### Calculated density and volume per atom of crystals of two elements

For 8 crystals of two elements we compute the density and volume per atom with HSE06 in the unnamed plane-wave code. The table gives the values. The column for the mean atomic mass follows from each formula and needs no calculation.

| crystal | structure | density (g/cm³) | volume per atom (Å³) | mean atomic mass (u) |
|---|---|---|---|---|
| AlN | rock salt | 4.16 | 8.2 | 20.49 |
| MgO | P6_3/mmc | 3.04 | 11.0 | 20.15 |
| Ti2O | CdI2 type | 5.19 | 11.9 | 37.24 |
| WC | zinc blende | 12.85 | 12.7 | 97.93 |
| GaF | CsCl type | 4.62 | 15.9 | 44.36 |
| NaH | P6_3/mmc | 1.22 | 16.3 | 12.00 |
| GaF | zinc blende | 3.21 | 22.9 | 44.36 |
| Mg2Sn | antifluorite | 3.60 | 25.7 | 55.77 |

Crystals with a higher density mostly have a higher mean atomic mass as well. Ti2O departs from this tendency. Its density is higher than that of Mg2Sn (5.19 g/cm³ against 3.60 g/cm³), but its mean atomic mass is lower (37.24 u against 55.77 u). We find Mg2Sn less dense than Ti2O despite its heavier atoms. This follows from the volume per atom: 25.7 Å³ for Mg2Sn and 11.9 Å³ for Ti2O. Because density divides the mean atomic mass by this volume, the extra room decides the outcome. AlN and GaF (zinc blende) also depart from the tendency. AlN has the higher density of the two, at 4.16 g/cm³ against 3.21 g/cm³, yet its mean atomic mass of 20.49 u is lower than the 44.36 u of GaF (zinc blende). Density is mean atomic mass over volume per atom. The atoms of GaF (zinc blende) are heavier than those of AlN, but they also take up more room, 22.9 Å³ against 8.2 Å³. This larger volume makes GaF (zinc blende) the less dense crystal.